Elastic constant C12, elastic constant C13 and elastic constant C11 for crystals that contain scandium

The table lists the elastic constant C12, elastic constant C13 and elastic constant C11 of 14 crystals that contain scandium, calculated with PET-MAD-S 1.6 in UPET. Mean atomic mass: taken from the formula, not from the calculations.

| crystal | structure | C12 (GPa) | mean atomic mass (u) | C13 (GPa) | C11 (GPa) |
|---|---|---|---|---|---|
| ScInTe2 | R-3m | 15.83 | 103.7 | 23 | 67 |
| LaSc2S4Br | P4/mmm | 58.32 | 54.6 | 33 | 86 |
| ScAlIn4As4N2 | P3m1 | 51.82 | 71.6 | 53 | 103 |
| YScN2 | P4/mmm | 75.00 | 40.5 | 70 | 339 |
| ScVSbP | P6_3mc | 52.30 | 62.2 | 73 | 170 |
| ScAl2GaN4 | R-3m | 131.86 | 28.1 | 76 | 513 |
| ScAlIn4As2N4 | P3m1 | 76.65 | 61.4 | 78 | 129 |
| YSc2Al2N5 | R-3m | 123.52 | 30.3 | 78 | 404 |
| Sc2TaVO8 | I-4 | 189.66 | 37.5 | 87 | 265 |
| Sc4InN5 | R-3m | 97.74 | 36.5 | 88 | 410 |
| ScIn5N6 | P31m | 107.52 | 58.6 | 94 | 215 |
| ScIn5N6 | P3m1 | 110.48 | 58.6 | 96 | 219 |
| Sc2AgSnN4 | P-6m2 | 148.35 | 46.6 | 112 | 197 |
| Sc4AlGa3N8 | P-4 | 139.43 | 33.0 | 139 | 213 |

Elastic constant C12 and elastic constant C13 mostly rise together: a higher elastic constant C12 usually means a higher elastic constant C13. This does not hold for ScAl2GaN4 and Sc4InN5. The elastic constant C12 of ScAl2GaN4, 131.86 GPa, exceeds the 97.74 GPa of Sc4InN5, but the elastic constant C13 of ScAl2GaN4 is lower: 76 GPa against 88 GPa. Sc2TaVO8 and ScIn5N6 (P3m1) also depart from the tendency: the elastic constant C12 of Sc2TaVO8, 189.66 GPa, is higher than that of ScIn5N6 (P3m1), 110.48 GPa, but the elastic constant C13 of Sc2TaVO8, 87 GPa, is lower than that of ScIn5N6 (P3m1), 96 GPa. Of the crystals, 10 contain nitrogen. Their mean elastic constant C13 is 88 GPa, against 54 GPa for the others. Range of the elastic constant C13: from 23 GPa for ScInTe2 to 139 GPa for Sc4AlGa3N8.